The following table gathers 16 crystals that contain molybdenum. For each of them, the band gap and static permittivity were obtained by calculation with PBE in VASP. It is worth remembering that PBE usually underestimates band gaps compared with measurement. A word of caution is in order: the calculations do not establish that each of these crystals can be made, and some of them exist only on paper.

| crystal | band gap (eV) | static relative permittivity |
|---|---|---|
| SrHfMoO6 (F-43m) | 1.377 | 532.02 |
| Na2ZrMoO6 (R3) | 2.079 | 65.03 |
| Li2MoSnO6 (R3) | 2.125 | 39.07 |
| Sr2MgMoO6 (I4/m) | 2.188 | 26.68 |
| Ba2ZnMoO6 (Fm-3m) | 2.265 | 48.77 |
| NaAlMo2O8 (P2) | 2.290 | 28.19 |
| La2MoO6 (R-3) | 2.409 | 26.05 |
| Li2HfMoO6 (R3) | 2.493 | 38.17 |
| NaLiZrMoO6 (R3) | 2.501 | 44.58 |
| Li6MoO6 (R-3) | 2.546 | 16.68 |
| LiNbMoO6 (R3) | 2.588 | 30.68 |
| Li2TiMoO6 (R3) | 2.626 | 33.06 |
| Li2ZrMoO6 (R3) | 2.631 | 36.74 |
| BaMoO4 (I4_1/a) | 4.007 | 9.99 |
| Na2MoO4 (spinel) | 4.337 | 6.63 |
| CsLiMoO4 (I-4) | 4.405 | 6.58 |

A higher static permittivity mostly goes together with a smaller band gap in this table, although some crystals depart from this. Compare NaLiZrMoO6 with Sr2MgMoO6. The static permittivity is 44.58 for NaLiZrMoO6 and 26.68 for Sr2MgMoO6, so that of NaLiZrMoO6 is higher. Even so, the band gap of NaLiZrMoO6, 2.501 eV, is larger than that of Sr2MgMoO6, 2.188 eV. Consider the series Li2TiMoO6 33.06, Li2ZrMoO6 36.74, Li2HfMoO6 38.17. One element is replaced by the next one down its group, and each time the static permittivity increases.